# Density of states near the Fermi level and net spin moment per atom for a set of crystals that contain iron

We report calculated density of states near the Fermi level and net spin moment per atom for 8 crystals that contain iron. Calculations used PBEsol in Quantum ESPRESSO 7.5. All structures had been relaxed with PBE prior to these calculations. Unlike the other columns, the mean atomic mass follows from the chemical formula rather than from calculation.

```
crystal             mean atomic mass (u)  DOS within 0.2 eV of the Fermi level (states/eV per atom)  net moment per atom (μB)
FeCo (WC type)                      57.4                                                       1.46                       2.1
MgFeO3 (R-3)                        25.6                                                       0.59                       0.4
Ba2FeMoO6 (Fm-3m)                   52.2                                                       0.20                       0.4
VFeCoGe (F-43m)                     59.6                                                       0.53                       0.5
La2TiFeO6 (P4/mmm)                  47.8                                                       0.31                       0.3
Ba2NbFeO6 (Amm2)                    51.9                                                       0.23                       0.4
LaFe2SbO6 (R3)                      46.8                                                       0.41                       0.6
Fe4Ni (I4/mmm)                      56.4                                                       0.96                       2.3
```

Fe4Ni has the largest net spin moment per atom in the table (2.3 μB), and La2TiFeO6 has the smallest net spin moment per atom (0.3 μB). In most cases the net spin moment per atom is larger where the density of states near the Fermi level is higher. MgFeO3 deviates from this trend: its density of states near the Fermi level (0.59 states/eV per atom) exceeds that of LaFe2SbO6 (0.41 states/eV per atom), yet its net spin moment per atom (0.4 μB) is smaller than that of LaFe2SbO6 (0.6 μB). The tendency is also broken by La2TiFeO6 relative to Ba2FeMoO6: density of states near the Fermi level of 0.31 states/eV per atom against 0.20 states/eV per atom, but net spin moment per atom of 0.3 μB against 0.4 μB, so the net spin moment per atom of La2TiFeO6 is smaller despite its higher density of states near the Fermi level.